**Results table: density of states near the Fermi level, formation energy and mean nearest-neighbour distance of crystals that contain gallium**

The table below lists the density of states near the Fermi level, formation energy and mean nearest-neighbour distance of 11 crystals that contain gallium, calculated with r2SCAN-L in VASP.

| crystal | DOS within 0.2 eV of the Fermi level (states/eV per atom) | formation energy (eV/atom) | mean nearest-neighbour distance (Å) |
|---|---|---|---|
| GaSe (rock salt) | 0.44 | -0.369 | 2.752 |
| GaSe (P6_3/mmc) | 0.38 | -0.320 | 2.687 |
| VGa (P4/mmm) | 0.73 | -0.198 | 2.637 |
| AlGaInAs3 (I4mm) | 0.33 | -0.146 | 2.538 |
| Ga3Cu2 (P-3m1) | 0.38 | -0.022 | 2.486 |
| AlGaInSb3 (I4mm) | 0.48 | 0.004 | 2.749 |
| GaSe (zinc blende) | 0.75 | -0.210 | 2.652 |
| GaAuPd2Sn (P3m1) | 0.45 | -0.275 | 2.639 |
| Ga2Cu3Ag (P3m1) | 0.31 | 0.063 | 2.605 |
| AlGaInP3 (I4mm) | 0.28 | -0.173 | 2.435 |
| GaSe (I4/mmm) | 0.12 | -0.408 | 2.476 |

Mean nearest-neighbour distance and density of states near the Fermi level tend to rise together here, with some exceptions. Compare GaSe (rock salt) with VGa. The mean nearest-neighbour distance of GaSe (rock salt) is larger (2.752 Å against 2.637 Å), yet its density of states near the Fermi level (0.44 states/eV per atom) is lower than that of VGa (0.73 states/eV per atom).

For VGa and GaAuPd2Sn, mean nearest-neighbour distance is almost identical at 2.637 Å and 2.639 Å, whereas density of states near the Fermi level differs clearly, at 0.73 states/eV per atom and 0.45 states/eV per atom. Density of states near the Fermi level increases at every step of the series AlGaInP3 0.28 states/eV per atom, AlGaInAs3 0.33 states/eV per atom, AlGaInSb3 0.48 states/eV per atom, where a single element moves down its group.